**Point defects in crystals that contain cadmium: maximum atomic spin moment and change in volume per atom**

Using VASP and PBEsol, the maximum atomic spin moment and change in volume per atom were calculated for 11 point defects in crystals that contain cadmium. The results are tabulated below.

```
crystal     crystal structure                                              defect  max. spin moment of an atom (μB)  change in volume (%)
ZnCdSn2O6                  R3                          Bi-doped, cell of 40 atoms                               0.1                 1.284
MgCdS2                   P3m1                           P-doped, cell of 36 atoms                               0.2                 0.480
Cd3TeO6                P2_1/c                                             4.17% N                               0.5                 0.333
MgZn2CdO4                Amm2                          Mn-doped, cell of 32 atoms                               4.2                 0.299
MgCdO2                  P-4m2                          Cu-doped, cell of 32 atoms                               0.6                -0.466
CdTe                 wurtzite  5.56% Mn, +1.6% biaxial strain in the (0001) plane                               4.2                -0.501
MgZn4Cd3O8               P3m1                                              25% Ni                               1.5                -0.626
ZnCdO2                    R3m                          Ag-doped, cell of 28 atoms                               0.3                -0.867
CaCdMo2O8                 I-4                           V-doped, cell of 24 atoms                               0.1                -1.103
MgCdSn2O6                  R3                                            12.5% Al                               0.1                -2.089
MgZnCdO3               P2_1/m                          Cu-doped, cell of 24 atoms                               0.5                -2.165
```

The largest change in volume per atom in the table belongs to Bi-doped ZnCdSn2O6 (1.284 %), and the smallest to Cu-doped MgZnCdO3 (-2.165 %). No clear relation between the change in volume per atom and the maximum atomic spin moment is apparent in this table.